## Table of defect formation energy and maximum shift of a host atom for hydrogen interstitials

The table below lists 7 hydrogen interstitials with their defect formation energy and maximum shift of a host atom, all calculated with MACE-MPA-0 in MACE 0.3.16.

```
crystal     crystal structure                            defect  defect formation energy (eV)  max. shift of a host atom (Å)
Al4As3P                 P-43m  H interstitial, cell of 33 atoms                          1.07                            0.8
Si5GeSn2                 Pmm2  H interstitial, cell of 33 atoms                          0.67                            0.6
TiTaRu2               Heusler  H interstitial, cell of 33 atoms                          0.40                            0.2
Ba3HfSn2O9             P4/mmm  H interstitial, cell of 31 atoms                          0.34                            0.3
Fe                        fcc  H interstitial, cell of 28 atoms                          0.16                            0.0
Sn4S5                    I4/m  H interstitial, cell of 37 atoms                         -0.29                            0.2
La3AlO                  Pm-3m  H interstitial, cell of 41 atoms                         -0.30                            0.0
```

There is a tendency for the maximum shift of a host atom to be larger where the defect formation energy is higher. The H interstitial in TiTaRu2 and the H interstitial in Ba3HfSn2O9 go against this: the defect formation energy of the H interstitial in TiTaRu2 is higher (0.40 eV against 0.34 eV), yet its maximum shift of a host atom is smaller (0.2 Å against 0.3 Å). The H interstitial in La3AlO sits at the low end with a defect formation energy of -0.30 eV, and the H interstitial in Al4As3P at the high end with 1.07 eV. The defects are neutral, and their energies are for atoms exchanged with the pure elements.